Calculations with MACE-MPA-0, carried out in MACE 0.3.16, give the bulk modulus, volume per atom and shear modulus of the 19 crystals that contain scandium listed below.

| crystal | bulk modulus (GPa) | volume per atom (Å³) | shear modulus (GPa) |
|---|---|---|---|
| ScHf2NbO8 (Cmm2) | 192 | 12.5 | 92.0 |
| Sc5InN6 (C2/m) | 187 | 11.7 | 138.4 |
| YSc2InN4 (I-4m2) | 182 | 12.7 | 123.7 |
| ScInN2 (P4/mmm) | 181 | 12.3 | 115.4 |
| YScAlN3 (P2/m) | 180 | 11.6 | 109.8 |
| YSc2GaN4 (R-3m) | 180 | 11.8 | 97.5 |
| ScAl4InN6 (Cm) | 157 | 12.1 | 75.9 |
| ScAl2InN4 (I-4) | 156 | 12.7 | 67.5 |
| Sc2FeBiO6 (R3) | 155 | 12.8 | 57.4 |
| MgScGaO4 (R3m) | 153 | 11.6 | 63.5 |
| ScTaGeO (P-6m2) | 152 | 14.4 | 53.2 |
| SrSc2NbO6 (Pmc2_1) | 151 | 12.3 | 59.4 |
| ScAsO4 (I4_1/amd) | 140 | 12.1 | 64.3 |
| ScNbP2 (Pmc2_1) | 139 | 15.8 | 55.9 |
| Sc2O3 (Pnma) | 137 | 10.6 | 62.7 |
| ScInCdO4 (Imma) | 129 | 13.9 | 46.7 |
| Sc2PdPtSb2 (P-4m2) | 104 | 21.6 | 43.2 |
| Y2ScAg3O6 (C2/m) | 99 | 16.2 | 31.2 |
| Sc3Mn3Sn2 (P-6m2) | 48 | 19.4 | 22.4 |

Among these crystals, the largest volume per atom belongs to Sc2PdPtSb2 (21.6 Å³) and the smallest volume per atom to Sc2O3 (10.6 Å³). Where the volume per atom is larger, the shear modulus is mostly lower. Compared with Sc2O3, YSc2InN4 has the larger volume per atom (12.7 Å³ against 10.6 Å³). Even so, its shear modulus is higher: 123.7 GPa against 62.7 GPa.